For 10 crystals of space group P3m1, the band gaps have been calculated with PBE+D3(BJ), using GPAW 26.7.0. The results are collected in the table below. Structural relaxation had been carried out in advance with PBEsol, and the resulting geometries were used as given. The mean atomic mass is included for reference. It is obtained from the formula and does not depend on the calculations.

```
crystal     band gap (eV)  mean atomic mass (u)
Hg2SeS              0.000                 128.1
AlIn2SbAs2          0.000                  88.0
AgInTe2             0.000                 119.5
InAuTe2             0.000                 141.7
Hg3SeS2             0.000                 124.1
GaAlSb2             0.240                  85.1
GaAlAs2             0.799                  61.6
Al2Ga4As5P          0.843                  61.5
Al3As2P             1.403                  43.6
GaAlP2              1.565                  39.7
```

- For the series GaAlP2 1.565 eV, GaAlAs2 0.799 eV, GaAlSb2 0.240 eV, which changes one element down a group, the band gap diminishes at each step without interruption.
- A larger band gap is, for the most part, accompanied by a lower mean atomic mass.
- Averaged over the 3 crystals that contain phosphorus, the band gap is 1.270 eV. For the remaining crystals the mean is 0.148 eV.